This table gathers calculated values of the volume per atom and formation energy for 14 crystals of space group R3m. All of them come from r2SCAN+D3(BJ)-ATM calculations run in the unnamed plane-wave code.

| crystal | volume per atom (Å³) | formation energy (eV/atom) |
|---|---|---|
| Mg3CdSiSnO8 | 10.976 | -2.457 |
| Ti2Ta2NbSi5 | 16.539 | -0.273 |
| Hg5Te4Se | 33.810 | -0.183 |
| Zr2AuIrSn2 | 21.801 | -0.859 |
| ZnAlPS | 19.826 | -0.890 |
| Al2InBAs4 | 21.759 | -0.205 |
| WSe2 | 20.869 | -0.619 |
| GaAsTeSe2 | 24.051 | -0.282 |
| Zn3CdSiSnO8 | 11.127 | -1.816 |
| Sc2AlIn2N5 | 11.184 | -1.097 |
| AlGaTeSe2 | 23.634 | -0.534 |
| Ga2O3 | 10.136 | -2.032 |
| GaBiTeSe2 | 27.038 | -0.353 |
| CsKNb2O6 | 13.978 | -2.673 |

The two properties tend to move together: where the volume per atom is larger, the formation energy is usually higher too. One exception is Zr2AuIrSn2 compared with Ti2Ta2NbSi5. Although the volume per atom of Zr2AuIrSn2 is larger, at 21.801 Å³ against 16.539 Å³, its formation energy of -0.859 eV/atom is lower than the -0.273 eV/atom of Ti2Ta2NbSi5.